The formation energy and band gap of 9 crystals of space group Pmm2 that contain iodine are collected here. Each value is the result of a calculation with PBEsol in GPAW.

| crystal | formation energy (eV/atom) | band gap (eV) |
|---|---|---|
| CaZnAsI | −0.719 | 1.02 |
| BaZnAsI | −0.772 | 0.00 |
| AgAsPI | 0.231 | 0.00 |
| Cs2Pb2IBr2Cl3 | −1.433 | 1.47 |
| CsGeI2Br | −1.120 | 0.52 |
| SrCaAsI | −1.156 | 0.64 |
| ZnPbAsI | −0.147 | 0.00 |
| CuAsPI | 0.318 | 0.00 |
| CsGeI2Cl | −1.161 | 0.66 |

As a rule here, the formation energy is lower in crystals whose band gap is larger. Compare CaZnAsI with CsGeI2Br. With 1.02 eV against 0.52 eV, CaZnAsI has the larger band gap. Its formation energy, however, is higher, at −0.719 eV/atom against −1.120 eV/atom. The formation energy ranges from −1.433 eV/atom for Cs2Pb2IBr2Cl3 to 0.318 eV/atom for CuAsPI. Crystals that contain caesium, 3 in all, average −1.238 eV/atom in formation energy, against −0.374 eV/atom for the rest.

These are calculated crystals, and the calculations do not show that all of them can be made. Some have never existed outside of paper.